Using GPAW with PBEsol, we calculated the volume per atom, formation energy and density of 8 crystals that contain arsenic, and the results are collected in the table. Mean atomic mass is not a calculated result but follows from the chemical formula.

```
crystal	structure	mean atomic mass (u)	volume per atom (Å³)	formation energy (eV/atom)	density (g/cm³)
Sr3As2	R-3c	82.54	36.221	-1.069	3.78
Ca4As2Se	P-6m2	55.59	35.958	-1.059	2.57
Ca3GeAs	Pm-3m	53.56	32.166	-0.501	2.76
Na3SbAs2I2	Fmm2	74.30	29.826	-0.449	4.14
GaAlAs2	Ima2	61.64	22.998	-0.367	4.45
CaBAs	C2/m	41.94	20.545	0.248	3.39
ZrHfAsC	P4/mmm	89.16	16.180	-0.591	9.15
Cu5As	R32	65.44	12.254	0.032	8.87
```

Formation energy and volume per atom tend to move in opposite directions here: where the formation energy is higher, the volume per atom is usually smaller. Consider Na3SbAs2I2 and ZrHfAsC. Although the formation energy of Na3SbAs2I2 is higher (-0.449 eV/atom against -0.591 eV/atom), its volume per atom is larger: 29.826 Å³ against 16.180 Å³. Sr3As2 has the largest volume per atom in the table, at 36.221 Å³, and Cu5As the smallest, at 12.254 Å³.